For 13 antimony-doped crystals I ran GFN1-xTB calculations in tblite 0.8.0. The table shows the resulting maximum gap near the Fermi level and distance to the site's neighbours.

| crystal | crystal structure | defect | max. gap near the Fermi level (eV) | mean distance to neighbours (Å) |
|---|---|---|---|---|
| Si7SnC8 | F-43m | Sb-doped, cell of 32 atoms | 2.032 | 2.131 |
| BP | wurtzite | Sb-doped, cell of 72 atoms | 2.514 | 2.174 |
| Si4SnC5 | P3m1 | Sb-doped, cell of 70 atoms | 1.332 | 2.201 |
| Si5SnC6 | R3 | Sb-doped, cell of 48 atoms | 2.049 | 2.275 |
| Si5Ge3 | R3m | Sb-doped, cell of 32 atoms | 0.260 | 2.641 |
| WS2 | – | Sb-doped, sheet, cell of 36 atoms | 1.579 | 2.711 |
| W3Se5S | – | Sb-doped, sheet, cell of 36 atoms | 1.526 | 2.719 |
| W2SeS3 | R3m | Sb-doped, cell of 24 atoms | 0.867 | 2.742 |
| WMoSe2S2 | R3m | Sb-doped, cell of 24 atoms | 0.288 | 2.755 |
| WMoSe4 | P-6m2 | Sb-doped, cell of 24 atoms | 0.415 | 2.786 |
| MoSeS | P-3m1 | Sb-doped, cell of 36 atoms | 0.459 | 2.820 |
| TiSeS | – | Sb-doped, sheet, cell of 36 atoms | 0.477 | 2.826 |
| ZrSeS | – | Sb-doped, sheet, cell of 36 atoms | 0.409 | 2.848 |

I get the largest distance to the site's neighbours for Sb-doped ZrSeS, 2.848 Å, and the smallest distance to the site's neighbours for Sb-doped Si7SnC8, 2.131 Å. I see a tendency for a larger distance to the site's neighbours to come with a smaller maximum gap near the Fermi level, with a few entries that don't follow it. It doesn't hold for every pair. For Sb-doped TiSeS I get a distance to the site's neighbours of 2.826 Å and a maximum gap near the Fermi level of 0.477 eV, for Sb-doped Si5Ge3 a distance to the site's neighbours of 2.641 Å and a maximum gap near the Fermi level of 0.260 eV, so Sb-doped TiSeS has the larger distance to the site's neighbours but its maximum gap near the Fermi level is larger. The distance to the site's neighbours of Sb-doped BP (2.174 Å) is very close to that of Sb-doped Si4SnC5 (2.201 Å). Their maximum gap near the Fermi level is not: I get 2.514 eV and 1.332 eV. The 3 crystals that contain carbon have a mean distance to the site's neighbours of 2.202 Å, the others one of 2.702 Å.